Results for films that contain caesium: ionisation energy, mean nearest-neighbour distance and band gap

Calculations with PBEsol in VASP yield the ionisation energy, mean nearest-neighbour distance and band gap of 17 films that contain caesium, which the table collects.

| crystal | crystal structure | film | ionisation energy (eV) | mean nearest-neighbour distance (Å) | band gap (eV) |
|---|---|---|---|---|---|
| Cs2TiPCl(11-20) | P-6m2 | 6.4 Å | 2.84 | 2.9535 | 0.21 |
| Cs2O(11-20) | R-3m | 10.3 Å | 2.27 | 2.6684 | 0.83 |
| Cs2NiO2(110) | I4/mmm | 9.2 Å | 3.71 | 2.2033 | 0.94 |
| Cs2RbKS6(010) | Cm | 11.4 Å | 4.49 | 2.5416 | 1.45 |
| Cs2AgAuCl4(001) | – | 11 Å, Au at the surface | 5.23 | 2.7233 | 1.53 |
| CsRbSe(100) | P4/nmm | 5.7 Å | 3.04 | 3.3649 | 1.63 |
| Cs2Te(110) | Pnma | 9.7 Å | 3.09 | 3.6698 | 1.64 |
| CsInO2(11-20) | P6_3/mmc | 5.1 Å | 3.78 | 2.2665 | 1.66 |
| Cs2ZrI6(111) | Fm-3m | 20.0 Å | 5.55 | 3.1035 | 1.74 |
| CsSbO2(001) | C2/c | 9.4 Å | 4.37 | 2.2044 | 2.36 |
| Cs2PtF6(110) | Fm-3m | 12.7 Å | 6.48 | 2.2005 | 2.44 |
| Cs2SnCl6(110) | Fm-3m | 11.0 Å | 7.13 | 2.6938 | 2.67 |
| CsLuS2(11-20) | P6_3/mmc | 3.9 Å | 5.11 | 2.7669 | 2.95 |
| CsI(110) | rock salt | 10.8 Å | 5.20 | 3.7201 | 3.57 |
| CsCl(001) | rock salt | 13.8 Å | 5.82 | 3.4092 | 4.72 |
| CsMgCl3(10-10) | P6_3/mmc | 6.2 Å | 6.22 | 2.6732 | 5.13 |
| CsScF4(100) | I-4m2 | 16.2 Å | 7.95 | 2.0920 | 5.54 |

Of the crystals in the table, CsScF4(100) has the largest band gap, 5.54 eV, and Cs2TiPCl(11-20) the smallest band gap, 0.21 eV. In most cases, where the band gap is larger, the ionisation energy is higher too. CsSbO2(001) and Cs2AgAuCl4(001) depart from this pattern. The band gap is larger for CsSbO2(001) (2.36 eV) than for Cs2AgAuCl4(001) (1.53 eV), yet the ionisation energy of CsSbO2(001), at 4.37 eV, is lower than the 5.23 eV found for Cs2AgAuCl4(001).